Calculated distance to the site's neighbours, substitution energy and change in volume per atom of lead-doped crystals

Listed below are the distance to the site's neighbours, substitution energy and change in volume per atom of 7 lead-doped crystals. None of the values is taken from experiment: each was calculated with SevenNet-l3i5, with SevenNet 0.13.0 used for the runs.

| crystal | crystal structure | defect | mean distance to neighbours (Å) | substitution energy (eV) | change in volume (%) |
|---|---|---|---|---|---|
| ScTiN2 | P4/mmm | Pb-doped, cell of 32 atoms | 2.26 | 8.0 | 1.9 |
| Ba2SnO4 | I4/mmm | Pb-doped, cell of 35 atoms | 2.19 | 2.6 | 1.5 |
| InP | wurtzite | Pb-doped, cell of 36 atoms | 2.69 | 0.9 | 0.9 |
| AlInP2 | R3m | Pb-doped, cell of 28 atoms | 2.63 | 0.9 | 0.8 |
| AuSb2 | Pa-3 | Pb-doped, cell of 24 atoms | 2.96 | −0.1 | 0.6 |
| In | bcc | Pb-doped, cell of 32 atoms | 3.38 | 0.0 | 0.5 |
| Nb3Sn | Pm-3n | Pb-doped, cell of 32 atoms | 3.01 | 1.1 | 0.3 |

As a rule, though not without exceptions, the change in volume per atom is smaller for those crystals whose distance to the site's neighbours is larger. An exception to this is found in Pb-doped ScTiN2 and Pb-doped Ba2SnO4. The distance to the site's neighbours of Pb-doped ScTiN2 is larger (2.26 Å against 2.19 Å), yet its change in volume per atom is larger, at 1.9 % compared with 1.5 %. At one end of the range lies Pb-doped ScTiN2, whose change in volume per atom of 1.9 % is the largest in the table. At the other end lies Pb-doped Nb3Sn, with 0.3 %.

Neutral defects are considered, and the energies are referred to the pure elements as the source and sink of atoms.